# Project table of crystals of the CdI2 type with volume per atom and density

This table holds the volume per atom and density for 9 crystals of the CdI2 type. None of it is measured: the numbers were computed with BLYP+D3(BJ), using VASP. The mean atomic mass is not a calculated result. It follows directly from the formula.

```
crystal  volume per atom (Å³)  density (g/cm³)  mean atomic mass (u)
VS2                     16.02             3.98                 38.35
TaS2                    18.44             7.36                 81.69
PtS2                    17.41             8.24                 86.40
TiTe2                   25.50             6.58                101.02
FeI2                    29.81             5.75                103.21
TaSe2                   21.08             8.90                112.96
PtSe2                   20.09             9.73                117.67
Ta2C                    13.63            15.18                124.64
W2C                     12.48            16.84                126.56
```

Of all the entries, W2C has the highest density, at 16.84 g/cm³, and VS2 has the lowest, at 3.98 g/cm³. Crystals with a higher mean atomic mass tend to have a higher density as well, though this is a tendency and not a strict rule.

Take FeI2 (mean atomic mass 103.21 u, density 5.75 g/cm³) and TaS2 (mean atomic mass 81.69 u, density 7.36 g/cm³). The first has the higher mean atomic mass, but its density is lower, which goes against the trend. The lower density of FeI2 compared with TaS2, despite its heavier atoms, comes from the room they take up: 29.81 Å³ per atom against 18.44 Å³. Density is the mean atomic mass divided by the volume per atom, so nothing else is needed to explain it. The 3 crystals that contain sulfur have a mean density of 6.53 g/cm³. The others average 10.50 g/cm³.